**Calculated band gaps across crystals that contain tellurium**

For 7 crystals that contain tellurium, the band gaps listed here were calculated with LDA, using Quantum ESPRESSO 7.5. Before these calculations, the structures were relaxed with another method, r2SCAN. As for the mean atomic mass, it follows from the formula and involves no calculation.

\begin{tabular}{lrrr}
\hline
crystal & structure & mean atomic mass (u) & band gap (eV) \\
\hline
In2TeSe & P4/mmm & 109.05 & 0.000 \\
FePdTe2 & P-3m1 & 104.37 & 0.000 \\
PtTe & NiAs type & 161.34 & 0.000 \\
ZnCd3Te3Se & R3m & 108.05 & 0.159 \\
Pd2TeSeS2 & Pc & 80.59 & 0.251 \\
Zn3CdTe2Se2 & Cmm2 & 90.21 & 0.506 \\
ScAgTeS & I2\_12\_12\_1 & 78.12 & 1.000 \\
\hline
\end{tabular}

In general, a higher mean atomic mass goes with a smaller band gap, though not in every case. Against this tendency, ZnCd3Te3Se has a higher mean atomic mass than FePdTe2 (108.05 u against 104.37 u) but a larger band gap (0.159 eV against 0.000 eV).